**Calculated shear modulus, elastic constant C44 and elastic constant C12 for crystals of four elements**

For 10 crystals of four elements, shear modulus, elastic constant C44 and elastic constant C12 were calculated with AM05, using SIESTA 5.4.2. The results are collected below.

```
crystal,structure,shear modulus (GPa),C44 (GPa),C12 (GPa)
Ba2ScTaO6,P4/mmm,104.49,94.9,88
Mg2GaAgTe4,I-42m,13.25,17.7,35
RbAu3PBr,P3m1,10.45,11.9,20
AlGaSbAs,P3m1,35.23,28.4,39
CsLiCrO4,F-43m,7.43,14.8,33
Sc2GaInO6,R-3,65.40,51.8,124
RbMg4As2P,P4/mmm,15.07,5.1,13
NaLiHgTe2,P-4m2,10.68,9.3,22
AlGaIn2Sb4,P-42m,24.06,30.4,31
KLaBrN,R3m,21.43,18.2,40
```

Shear modulus and elastic constant C44 mostly change together, with higher shear moduli going along with higher elastic constants C44. Compare RbMg4As2P and CsLiCrO4. With 15.07 GPa, the shear modulus of RbMg4As2P is higher than the 7.43 GPa of CsLiCrO4, yet its elastic constant C44, 5.1 GPa, is lower than 14.8 GPa. The 3 crystals that contain oxygen have a mean shear modulus of 59.11 GPa, the others one of 18.60 GPa.

Not every crystal here is known to exist outside calculations, and this kind of calculation does not show which ones can be made.